Density of states near the Fermi level and work function across a set of films with (100) faces

For 9 films with (100) faces, the table gives the density of states near the Fermi level and work function obtained from HISS calculations in the unnamed code. Before these calculations, all structures were relaxed with r2SCAN.

\begin{tabular}{lrrrr}
\hline
crystal & crystal structure & film & DOS within 0.2 eV of the Fermi level (states/eV per atom) & work function (eV) \\
\hline
WMo8(100) & I4/mmm & 9.4 Å & 0.64 & 3.5 \\
NbAl5Ni2(100) & I4/mmm & 3.9 Å & 0.31 & 4.5 \\
V8Au(100) & I4/mmm & 4.4 Å & 0.39 & 3.6 \\
Hf2Si(100) & I4/mcm & 6.5 Å & 0.45 & 2.7 \\
Ta8Pd(100) & I4/mmm & 19.3 Å & 0.66 & 3.8 \\
TaMoO4(100) & Cmmm & 13.9 Å & 0.33 & 4.2 \\
ScPd7As2(100) & I4/mmm & 8.0 Å & 0.32 & 4.5 \\
Nb5W2(100) & I4/mmm & 4.8 Å & 0.59 & 3.6 \\
V8N(100) & P4\_2/mnm & 12.9 Å & 0.66 & 4.8 \\
\hline
\end{tabular}

At 4.8 eV, the work function of V8N(100) is the largest in the set. That of Hf2Si(100), 2.7 eV, is the smallest. In this table, the density of states near the Fermi level and the work function show no clear relation.